Listed below are 14 crystals that contain scandium, each with its Poisson's ratio, elastic constant C11 and elastic constant C44, all calculated with PET-OMAD-S as implemented in UPET 0.3.1.

\begin{tabular}{lrrrr}
\hline
crystal & structure & Poisson's ratio & C11 (GPa) & C44 (GPa) \\
\hline
CsLuScAsC & P4mm & 0.36 & 67.7 & 1.9 \\
La2Sc2SiPb & I4mm & 0.34 & 125.0 & 5.4 \\
Sc2CuAgS4 & I-42m & 0.42 & 87.1 & 13.8 \\
MgScSe2I & I-4m2 & 0.35 & 50.6 & 14.8 \\
ScRu & CsCl type & 0.34 & 227.2 & 40.4 \\
ScNiSb & half-Heusler & 0.26 & 197.1 & 60.5 \\
ScPd2Sn & Heusler & 0.37 & 147.9 & 66.9 \\
Sc2GaC2 & I4/mmm & 0.20 & 253.9 & 76.0 \\
Sc3AlC & Pm-3m & 0.17 & 217.5 & 76.7 \\
ScGaInN3 & P3m1 & 0.29 & 342.1 & 87.7 \\
YSc4In2N7 & R3m & 0.25 & 363.2 & 96.4 \\
YScN2 & I4\_1/amd & 0.20 & 350.3 & 124.7 \\
ScInN2 & I4\_1/amd & 0.25 & 292.0 & 130.9 \\
Sc3GaN4 & Pm-3m & 0.19 & 383.2 & 159.8 \\
\hline
\end{tabular}

As a rule, though with some exceptions, the crystals with a higher elastic constant C44 are those with a lower Poisson's ratio. ScInN2 departs from this tendency. Its elastic constant C44 is higher than that of Sc3AlC (130.9 GPa against 76.7 GPa), yet its Poisson's ratio is higher (0.25 against 0.17). The comparison of ScPd2Sn with La2Sc2SiPb likewise departs from the trend. Here ScPd2Sn exhibits the higher elastic constant C44 (66.9 GPa versus 5.4 GPa), yet its Poisson's ratio of 0.37 is higher than the 0.34 found for La2Sc2SiPb. The 5 crystals that contain nitrogen have a mean Poisson's ratio of 0.24, compared with 0.31 for the remainder. At the extremes of the table are Sc2CuAgS4, whose Poisson's ratio of 0.42 is the highest Poisson's ratio listed, and Sc3AlC, whose Poisson's ratio of 0.17 is the lowest Poisson's ratio.

It should be borne in mind that such calculations cannot show whether every one of these crystals can be synthesised. Some are known only on paper.